We calculated the formation energy and volume per atom of 15 crystals that contain sulfur with MACE-MPA-0. The calculations were run in MACE 0.3.16. The results are in the table. Unlike the other columns, the mean atomic mass is not calculated. It is taken from the formula.

```
crystal             formation energy (eV/atom)  mean atomic mass (u)  volume per atom (Å³)
Hg2TeS (P-4m2)                          -0.142                 140.2                32.010
Cd3HgSe2S2 (P3m1)                       -0.527                  95.0                28.435
GeBi2Te2S2 (R-3m)                       -0.005                 115.7                28.024
Cd3Te2S (I4/mmm)                        -0.344                 104.1                27.001
SnPb3S4 (Pm-3m)                         -0.504                 108.6                26.708
InAgS2 (Pna2_1)                         -0.440                  71.7                25.455
Sr2ZrTiS6 (P4/mmm)                      -1.566                  50.7                23.742
Ag2GePbS4 (Ama2)                        -0.316                  78.0                23.065
Lu2ScGaS6 (P-6m2)                       -1.546                  65.7                22.809
Ge2SeS3 (Imm2)                          -0.169                  53.4                20.682
Zn3Be2Se4S (R3m)                        -0.721                  56.2                20.618
Zn4As2S (P4/mmm)                         0.000                  63.3                19.952
Cu3AsS4 (P-43m)                         -0.202                  49.2                18.695
GdTiSO2 (P4/mmm)                        -2.519                  53.8                14.690
ZrSi4Sn3S2O14 (Pm)                      -2.145                  35.3                13.285
```

The largest volume per atom belongs to Hg2TeS, with 32.010 Å³. The smallest volume per atom belongs to ZrSi4Sn3S2O14, with 13.285 Å³. There is a trend in the table. Crystals with a larger volume per atom tend to have a higher mean atomic mass. The trend does not hold for Sr2ZrTiS6 and Zn4As2S. Sr2ZrTiS6 has a volume per atom of 23.742 Å³ and Zn4As2S one of 19.952 Å³. Still, the mean atomic mass of Sr2ZrTiS6 is lower: 50.7 u against 63.3 u.